### Computed work function and density of states near the Fermi level for a set of sheets that contain tellurium

The table below gives the work function and density of states near the Fermi level of 6 sheets that contain tellurium, as calculated with optB88-vdW in VASP. Before these calculations, the structures were relaxed with a different method, PBE+D3(BJ).

```
crystal,form,work function (eV),DOS within 0.2 eV of the Fermi level (states/eV per atom)
WMoTe4,3 layers,4.643,0.249
VPtTe2Se2,2 layers,4.843,0.521
WMoTe2S2,single layer,5.017,0.346
HfTeSe,"parallel, Te over Se",5.057,0.209
ZrTe2,4 layers,5.108,0.328
Ge2P2Te,single layer,5.138,0.394
```

At the upper end of the range in work function stands Ge2P2Te, with 5.138 eV. At the lower end stands WMoTe4, with 4.643 eV. For the crystals listed, knowledge of the work function gives little indication of the density of states near the Fermi level.